For 9 crystals of space group P-3m1, we report the minimum direct gaps as obtained from calculations with G0W0@PBE, run in ABINIT 10.8.3. Structural relaxation was done in a separate, earlier step with PBEsol, and the values here were computed on the resulting structures. The mean atomic mass is included for reference and comes from the formula, not from the calculations.

| crystal | minimum direct gap (eV) | mean atomic mass (u) |
|---|---|---|
| Mg3P2 | 2.514 | 27 |
| CaMg2N2 | 3.179 | 23 |
| RbAu3Se2 | 1.968 | 139 |
| KTlBr2 | 4.847 | 101 |
| Sc2InN3 | 3.142 | 41 |
| Mg3Sb2 | 1.672 | 63 |
| CaMg2Sb2 | 2.007 | 66 |
| Cs2PtC2 | 1.762 | 97 |
| Mg3As2 | 1.506 | 45 |

The minimum direct gap is largest for KTlBr2, with 4.847 eV, and smallest for Mg3As2, with 1.506 eV. In this table, the mean atomic mass and the minimum direct gap show no clear relation to each other.